### Minimum direct gap, layer spacing and energy above the bulk computed for sheets that contain selenium

The table listed the minimum direct gap, layer spacing and energy above the bulk of 6 sheets that contain selenium, calculated with PBEsol+D3 in GPAW.

| crystal | form | minimum direct gap (eV) | layer spacing (Å) | energy above the bulk (J/m²) |
|---|---|---|---|---|
| SnSeS | 3 layers | 1.04 | 5.804 | 0.37 |
| SnSe2 | 2 layers | 0.91 | 5.851 | 0.39 |
| Al2SeS | 3 layers | 2.36 | 7.968 | 0.29 |
| Ga2TeSe | 4 layers | 0.46 | 8.068 | 0.35 |
| GaTlTeSe | 2 layers | 0.74 | 8.131 | 0.46 |
| BiSbTe2Se | 2 layers | 0.44 | 9.630 | 0.55 |

Crystals with a larger minimum direct gap tended to have a smaller layer spacing. An exception was Al2SeS: its minimum direct gap of 2.36 eV was larger than the 1.04 eV of SnSeS, yet its layer spacing, 7.968 Å, was larger than that of SnSeS, 5.804 Å. Taken separately, the 3 crystals that contain tellurium averaged 8.610 Å in layer spacing, while the others averaged 6.541 Å.